In the following table, 10 crystals of space group Cm are compared by their minimum optical phonon frequency, estimated Vickers hardness and Debye temperature, as calculated with PET-OMat-S in UPET 0.3.1.

| crystal | min. optical phonon at Γ (cm⁻¹) | estimated Vickers hardness (GPa) | elastic Debye temperature (K) |
|---|---|---|---|
| Al4GaAsP4 | 87.7 | 6.9 | 470.15 |
| AlGa6SbAs6 | 56.0 | 5.5 | 309.66 |
| Ga5As2P3 | 67.5 | 6.7 | 370.27 |
| AlGa2InSb4 | 35.0 | 3.6 | 229.10 |
| AlGaIn2Sb3As | 36.6 | 3.6 | 226.82 |
| Ga3InAsN3 | 79.9 | 7.6 | 389.85 |
| Al5InSb4As2 | 41.1 | 4.4 | 281.53 |
| Si7Ge4Sn3 | 45.4 | 6.3 | 361.66 |
| Al2GaSbP2 | 78.6 | 6.0 | 381.41 |
| AlGa2In2P5 | 61.8 | 6.0 | 368.40 |

At 87.7 cm⁻¹, Al4GaAsP4 has the highest minimum optical phonon frequency in the table, and AlGa2InSb4, at 35.0 cm⁻¹, has the lowest. As a rule, though with some exceptions, the Debye temperature is higher for crystals whose minimum optical phonon frequency is higher.

Against this tendency, the Debye temperature of AlGa6SbAs6 is lower than that of Si7Ge4Sn3, 309.66 K as opposed to 361.66 K, even though AlGa6SbAs6 has the higher minimum optical phonon frequency of the two (56.0 cm⁻¹ as opposed to 45.4 cm⁻¹). The 4 crystals that contain phosphorus have a mean minimum optical phonon frequency of 73.9 cm⁻¹, compared with 49.0 cm⁻¹ for the rest.

Calculations of this kind do not show whether all of these crystals can be made, and some of them exist only on paper.